# Point defects in crystals that contain antimony: defect formation energy and maximum gap near the Fermi level

The table below gives the calculated defect formation energy and maximum gap near the Fermi level of 9 point defects in crystals that contain antimony, obtained with PBE in VASP.

```
crystal       crystal structure                                                              defect  defect formation energy (eV)  max. gap near the Fermi level (eV)
Sb4Te5Se                      –            Se-on-Te antisite (site 2 of 3), sheet, cell of 20 atoms                         −0.17                               0.514
SnBiSbTe4                     –                          Bi-on-Sb antisite, sheet, cell of 28 atoms                         −0.28                               0.746
GeSb2Te4                      –                   Sb vacancy (site 1 of 2), sheet, cell of 27 atoms                          0.96                               0.516
BiSbTe3                       –  Sb-on-Te antisite (next to 2 Bi and 1 Sb), sheet, cell of 20 atoms                          1.11                               0.670
Ti2Pb4Sb2O13               Imm2                           O vacancy (site 5 of 7), cell of 41 atoms                          2.84                               0.979
Al4SbAsP2                 P-42m                                        As vacancy, cell of 31 atoms                          3.06                               0.408
SrSb2O6                   P-31m                                    O interstitial, cell of 28 atoms                          1.53                               1.681
Sb2As2Te3Se3                  –           As-on-Se antisite (next to 1 Sb), sheet, cell of 30 atoms                          1.13                               0.658
Al2SbAs                     R3m         Sb-on-Al antisite (next to 3 As and 1 Sb), cell of 28 atoms                          1.65                               0.684
```

Of these crystals, the O interstitial in SrSb2O6 has the largest maximum gap near the Fermi level, at 1.681 eV, whilst the As vacancy in Al4SbAsP2 has the smallest maximum gap near the Fermi level, at 0.408 eV. Across these crystals, the defect formation energy shows no clear trend with the maximum gap near the Fermi level.

Only neutral defects are considered, and atoms are exchanged with the pure elements.